**Table of change in volume per atom, distance to the site's neighbours and substitution energy for silicon-doped crystals**

This entry collects change in volume per atom, distance to the site's neighbours and substitution energy of 11 silicon-doped crystals, each obtained with MACE-MPA-0+D3(BJ) in MACE.

| crystal | crystal structure | defect | change in volume (%) | mean distance to neighbours (Å) | substitution energy (eV) |
|---|---|---|---|---|---|
| CdSe | wurtzite | Si-doped, cell of 36 atoms | -0.5 | 2.5344 | 3.14 |
| InSb | zinc blende | Si-doped, cell of 32 atoms | -1.4 | 2.5904 | 0.87 |
| InAlN2 | P3m1 | Si-doped, cell of 36 atoms | 4.4 | 2.3688 | 3.69 |
| CuSbS2 | Pnma | Si-doped, cell of 32 atoms | 0.2 | 2.3972 | 1.77 |
| GaInSe2 | P-6m2 | Si-doped, cell of 32 atoms | -0.5 | 2.4163 | 0.85 |
| B3AsP2 | Pmm2 | Si-doped, cell of 24 atoms | 3.6 | 2.1973 | 1.23 |
| WS2 | P6_3/mmc | Si-doped, cell of 24 atoms | 1.3 | 2.3591 | 2.87 |
| Ga3In2As4P | R3m | Si-doped, cell of 30 atoms | -0.7 | 2.4134 | 0.97 |
| Ga5InN6 | P3m1 | Si-doped, cell of 36 atoms | -1.0 | 1.7909 | -0.88 |
| Ga3AlAs4 | Pm | Si-doped, cell of 32 atoms | -1.1 | 2.3936 | 0.57 |
| MgGeP2 | Pna2_1 | Si-doped, cell of 32 atoms | -0.7 | 2.2445 | -0.54 |

In general, the change in volume per atom is larger where the substitution energy is higher. Compare Si-doped CdSe with Si-doped B3AsP2: the substitution energy is 3.14 eV against 1.23 eV, while the change in volume per atom is -0.5 % against 3.6 %, so the change in volume per atom of Si-doped CdSe is smaller despite its higher substitution energy. Another counterexample comes from Si-doped InSb, whose substitution energy (0.87 eV) is higher than that of Si-doped MgGeP2 (-0.54 eV). Its change in volume per atom, however, is smaller, at -1.4 % versus -0.7 % for Si-doped MgGeP2. Averaged over the 4 crystals that contain gallium, the change in volume per atom is -0.8 %, compared with 1.0 % for the rest.

All defects are in the neutral state. Their energies refer to exchange of atoms with the pure elements.